For 9 crystals of space group P4/nmm, the lattice parameter a and maximum zone-centre phonon frequency without LO shift were calculated with rev-vdW-DF2 using VASP. The results are tabulated below.

```
crystal,a (Å),"max. phonon at Γ, no LO shift (cm⁻¹)"
MgGeO2,3.882,727.90
GeO,3.604,471.16
BiBrO,3.945,450.03
SnO,3.846,443.85
CsLiSe,4.659,345.05
BaO,4.707,310.39
GeSnS2,4.758,242.18
SnS,4.894,196.42
SnSe,5.155,126.16
```

The maximum zone-centre phonon frequency without LO shift was highest for MgGeO2, with 727.90 cm⁻¹, and lowest for SnSe, with 126.16 cm⁻¹. Crystals with a larger lattice parameter a mostly had a lower maximum zone-centre phonon frequency without LO shift. MgGeO2 (lattice parameter a 3.882 Å, maximum zone-centre phonon frequency without LO shift 727.90 cm⁻¹) and GeO (lattice parameter a 3.604 Å, maximum zone-centre phonon frequency without LO shift 471.16 cm⁻¹) did not fit: the crystal with the larger lattice parameter a had the higher maximum zone-centre phonon frequency without LO shift.